Data set on crystals of space group P4/mmm: net spin moment per atom and bulk modulus

Listed below are 6 crystals of space group P4/mmm and their net spin moment per atom and bulk modulus, each computed in VASP 6.6.1 with PBEsol.

```
crystal    net moment per atom (μB)  bulk modulus (GPa)
LiNiO2                          0.0               193.2
NiAg                            0.1               159.6
Ba2MnCrO6                       0.5               184.0
Mn2CdSi                         1.1               146.7
MnCd2                           1.1                62.1
Co5Pd                           1.4               229.0
```

Of the crystals listed, Co5Pd has the largest net spin moment per atom, 1.4 μB, and LiNiO2 has the smallest net spin moment per atom, 0.0 μB. For the crystals listed here, the net spin moment per atom and the bulk modulus appear to be unrelated.